## Computed change in volume per atom and distance to the site's neighbours of sulfur-doped crystals

We calculated the change in volume per atom and distance to the site's neighbours of 19 sulfur-doped crystals. The method was LDA, and the program was CP2K. The results are in the table.

```
crystal      crystal structure                     defect  change in volume (%)  mean distance to neighbours (Å)
GeBi2Te4                  R-3m  S-doped, cell of 28 atoms                 -1.47                             2.76
ZnCd5Hg2Se8                 Cm  S-doped, cell of 32 atoms                 -0.78                             2.52
Cd3TeSe2                  P3m1  S-doped, cell of 54 atoms                 -0.43                             2.56
Sb4Te5Se                   R3m  S-doped, cell of 40 atoms                 -0.45                             2.73
Ge3N4                    Fd-3m  S-doped, cell of 28 atoms                  4.96                             2.29
GaAl3N4                  Pm-3m  S-doped, cell of 32 atoms                  6.05                             2.25
BiSeI                     Pnma  S-doped, cell of 24 atoms                 -1.42                             2.74
BiTe                     P-3m1  S-doped, cell of 36 atoms                 -1.14                             2.80
Ga3As2P                   Pmm2  S-doped, cell of 24 atoms                  0.59                             2.44
Al2PN                      R3m  S-doped, cell of 28 atoms                  3.90                             2.42
ZnSiN2                     R3m  S-doped, cell of 28 atoms                  4.10                             2.08
Al2B3As5                   R3m  S-doped, cell of 30 atoms                  0.27                             2.32
BiSbTeSe2                   Cm  S-doped, cell of 30 atoms                 -0.57                             2.73
Sb2Te2Se                  R-3m  S-doped, cell of 35 atoms                 -1.05                             2.67
AlSe                     P-6m2  S-doped, cell of 32 atoms                 -0.83                             2.32
Si                        Cmcm  S-doped, cell of 60 atoms                 -0.03                             2.41
AlGa4As5                   I-4  S-doped, cell of 30 atoms                  0.55                             2.44
ZnGeP2                   P-4m2  S-doped, cell of 32 atoms                  0.83                             2.39
Si3N4                    I-43d  S-doped, cell of 28 atoms                  4.46                             2.10
```

We saw a tendency in the table. Where the change in volume per atom was larger, the distance to the site's neighbours was mostly smaller. Compare S-doped Ga3As2P with S-doped AlSe. The change in volume per atom of S-doped Ga3As2P was 0.59 %, that of S-doped AlSe was -0.83 %. The distance to the site's neighbours came to 2.44 Å and 2.32 Å. So the distance to the site's neighbours of S-doped Ga3As2P was larger, against the tendency. Among the crystals that contain nitrogen, 5 in all, the change in volume per atom averaged 4.69 %. The remaining crystals averaged -0.42 %. The change in volume per atom ranged from -1.47 % for S-doped GeBi2Te4 to 6.05 % for S-doped GaAl3N4.